Calculated values of formation energy and volume per atom follow for 7 crystals of space group P3m1 that contain nitrogen. Method: PBE+D3(BJ). Program: VASP. Mean atomic mass comes from the chemical formula, not from the calculations.

```json
[
  {"crystal": "YGa2B3N6", "mean atomic mass (u)": 29, "formation energy (eV/atom)": 0.073, "volume per atom (Å³)": 10.83},
  {"crystal": "AlIn2N3", "mean atomic mass (u)": 50, "formation energy (eV/atom)": -0.200, "volume per atom (Å³)": 12.87},
  {"crystal": "AlB2AsN4", "mean atomic mass (u)": 22, "formation energy (eV/atom)": -0.276, "volume per atom (Å³)": 9.81},
  {"crystal": "Zn2NCl", "mean atomic mass (u)": 45, "formation energy (eV/atom)": -0.303, "volume per atom (Å³)": 16.60},
  {"crystal": "MgGeN2", "mean atomic mass (u)": 31, "formation energy (eV/atom)": -0.487, "volume per atom (Å³)": 11.99},
  {"crystal": "Al3In3As2N4", "mean atomic mass (u)": 53, "formation energy (eV/atom)": -0.489, "volume per atom (Å³)": 15.60},
  {"crystal": "InB5N6", "mean atomic mass (u)": 21, "formation energy (eV/atom)": -0.579, "volume per atom (Å³)": 10.65}
]
```

The volume per atom of Zn2NCl is the largest in the set (16.60 Å³). The volume per atom of AlB2AsN4 is the smallest (9.81 Å³). Sorting by volume per atom roughly sorts by mean atomic mass too. A larger volume per atom mostly means a higher mean atomic mass.

Zn2NCl and AlIn2N3 go against this. Zn2NCl has the larger volume per atom (16.60 Å³ against 12.87 Å³), yet its mean atomic mass is lower: 45 u against 50 u. For crystals that contain boron (3 of them), the average volume per atom is 10.43 Å³. For the others it is 14.27 Å³.